The mean nearest-neighbour distance, density of states near the Fermi level and formation energy shown here for 7 crystals of space group P-6m2 were not measured but calculated, with PBE as implemented in GPAW. The column for the mean atomic mass was determined by the formula of each compound, not by the calculations.

| crystal | mean nearest-neighbour distance (Å) | DOS within 0.2 eV of the Fermi level (states/eV per atom) | formation energy (eV/atom) | mean atomic mass (u) |
|---|---|---|---|---|
| Cu6TeC | 2.21 | 0.192 | 0.6137 | 65 |
| CuPt3 | 2.69 | 1.151 | -0.0450 | 162 |
| Ba2Sn2Te3Se3 | 3.03 | 0.391 | -0.7957 | 113 |
| Al3Cu3Pt2 | 2.51 | 0.448 | -0.4492 | 83 |
| ZrCrN2 | 2.12 | 0.464 | -0.7273 | 43 |
| Ti2NCl | 2.27 | 0.501 | -1.0208 | 36 |
| InSb2P3 | 2.68 | 0.369 | 0.1903 | 75 |

The largest mean nearest-neighbour distance in the table was found for Ba2Sn2Te3Se3 (3.03 Å), the smallest for ZrCrN2 (2.12 Å). A tendency was apparent for the mean atomic mass to be higher in crystals whose mean nearest-neighbour distance was larger. This did not hold for Ba2Sn2Te3Se3 and CuPt3. The mean nearest-neighbour distance of Ba2Sn2Te3Se3, 3.03 Å, exceeded that of CuPt3, 2.69 Å, but the mean atomic mass of Ba2Sn2Te3Se3 was lower, at 113 u against 162 u. With values of mean nearest-neighbour distance of 2.69 Å and 2.68 Å, CuPt3 and InSb2P3 were almost alike in this respect, yet their mean atomic mass was clearly different: 162 u for CuPt3 and 75 u for InSb2P3.